For 15 films that contain sulfur, the mean nearest-neighbour distance and surface energy below were calculated with PET-OMat-S in UPET.

```
crystal            crystal structure    film  mean nearest-neighbour distance (Å)  surface energy (J/m²)
NaY2ScS4(010)                   C2/m   3.9 Å                                2.589                   0.79
CeBiS2O(100)                  P4/nmm   6.0 Å                                2.551                   0.62
CrCuS2(11-20)                    R3m   5.2 Å                                2.248                   0.62
ReMoTe2S2(110)                  Imm2  10.1 Å                                2.478                   0.55
SrCu2S2(101)                  I4/mmm  10.7 Å                                2.463                   0.53
ZnS(10-10)                    P6_3mc  13.3 Å                                2.296                   0.52
Ni2AsPS2(001)                   P2_1   5.6 Å                                2.227                   0.42
Zn2BeTeS2(010)                  Imm2   5.9 Å                                2.289                   0.41
MgZn2SeS2(100)                 I-4m2   8.0 Å                                2.356                   0.41
MgHgS2(11-20)                    R3m   6.2 Å                                2.430                   0.38
Mg2Zn2CdS5(11-20)                R3m   3.9 Å                                2.333                   0.33
CuAgAs2S2(100)                Pmn2_1   3.9 Å                                2.268                   0.25
MgHg2S3(11-20)                  P3m1   4.1 Å                                2.442                   0.22
Pb3SeS2(110)                  I4/mmm   9.0 Å                                2.936                   0.22
Zn3CdHgS5(11-20)                 R3m   3.9 Å                                2.315                   0.21
```

Here the mean nearest-neighbour distance does not follow the surface energy in any clear pattern. For the 3 crystals that contain mercury, the mean surface energy is 0.27 J/m². For the rest it is 0.47 J/m². Of these, NaY2ScS4(010) has the highest surface energy (0.79 J/m²) and Zn3CdHgS5(11-20) the lowest surface energy (0.21 J/m²).